# Computed electron affinity and ionisation energy for films with (100) faces that contain nitrogen

We worked through 9 films with (100) faces that contain nitrogen in VASP, computing the electron affinity and ionisation energy of each with HSE06, and the results went into the table below. The geometries came from an earlier relaxation with PBEsol.

```
crystal         crystal structure                   film  electron affinity (eV)  ionisation energy (eV)
Mg2SiSnN4(100)                I-4                  9.4 Å                     5.1                   5.654
AlNO4(100)                   P2_1                 11.6 Å                     4.9                   8.693
YAl4N5(100)                  C2/m                 13.0 Å                     4.7                   6.009
Ga5Sb3AsN(100)                  –  8 Å, N at the surface                     3.7                   5.110
Al6AsP4N(100)                   –  8 Å, N at the surface                     3.7                   5.769
Zn2NCl(100)                Pna2_1                  9.1 Å                     3.4                   6.432
Ga2PN(100)                 Pmn2_1                  7.0 Å                     3.2                   6.161
NaNO2(100)                   Imm2                  8.9 Å                     2.5                   6.671
YSc2InN4(100)              I4/mmm                 11.6 Å                     2.3                   4.296
```

We looked for a link between electron affinity and ionisation energy and, for these crystals, did not find a clear one.